## Density of states near the Fermi level, density and bulk modulus calculated for crystals of three elements

For 6 crystals of three elements, the density of states near the Fermi level, density and bulk modulus are given in the following table. The values were obtained from calculations with PBEsol in VASP 6.6.1.

| crystal | DOS within 0.2 eV of the Fermi level (states/eV per atom) | density (g/cm³) | bulk modulus (GPa) |
|---|---|---|---|
| Ta4CN3 (Pm-3m) | 0.4 | 15.207 | 356.15 |
| MgScAu2 (Heusler) | 0.5 | 10.680 | 107.88 |
| Ti3Al2W3 (R32) | 1.1 | 10.051 | 183.45 |
| Ti3Ru2W (P4/mmm) | 0.6 | 10.046 | 224.27 |
| Ac2ZnSn (Heusler) | 0.9 | 8.601 | 49.33 |
| Cu3SbTe4 (P-43m) | 0.5 | 7.157 | 53.04 |

A higher density mostly goes with a higher bulk modulus in this table, but not in every case. Not all crystals follow the trend, as MgScAu2 and Ti3Ru2W show. The density is higher for MgScAu2 (10.680 g/cm³ versus 10.046 g/cm³), but the bulk modulus of MgScAu2, 107.88 GPa, is lower than that of Ti3Ru2W, 224.27 GPa. The highest density in the table is found for Ta4CN3 (15.207 g/cm³), and the lowest density for Cu3SbTe4 (7.157 g/cm³).